**Calculated work function and density of states near the Fermi level for films that contain arsenic**

The table lists the work function and density of states near the Fermi level of 14 films that contain arsenic, calculated with PBE in CP2K 2026.2. The structures were not relaxed with the method used here but were obtained earlier with PBEsol.

```
crystal,crystal structure,film,work function (eV),DOS within 0.2 eV of the Fermi level (states/eV per atom)
Cu2As(100),P4/nmm,3.7 Å,4.9,0.780
Ta2AsP(100),Imm2,6.7 Å,4.9,0.457
NiAs2(010),Pnnm,14.4 Å,4.8,0.446
ZrCuSiAs(100),P4/nmm,3.6 Å,4.8,0.645
TaNbAsP(010),Imm2,8.5 Å,4.7,0.700
Nb3Si3GeAs2(100),–,"10 Å, Ge at the surface",4.5,0.549
NbSiAs(100),–,"10 Å, As at the surface",4.5,0.401
Nb3Si3SnAs2(100),–,"10 Å, Sn at the surface",4.5,0.488
Cr2AlAs(100),P2_1,4.7 Å,4.2,0.621
AlWAs(110),I4mm,7.0 Å,4.1,0.688
Mn2AgPdAs2(001),P-4m2,19.5 Å,4.1,0.423
In2WMoAs2(100),C2/m,18.7 Å,4.0,0.824
Ta5As4(110),I4/m,20.8 Å,4.0,0.407
LiZrSiAs(100),P4/nmm,7.3 Å,4.0,0.457
```

In2WMoAs2(100) has the highest density of states near the Fermi level in the table (0.824 states/eV per atom). The lowest density of states near the Fermi level is found for NbSiAs(100) (0.401 states/eV per atom). Here the density of states near the Fermi level and the work function do not vary together in any recognizable way.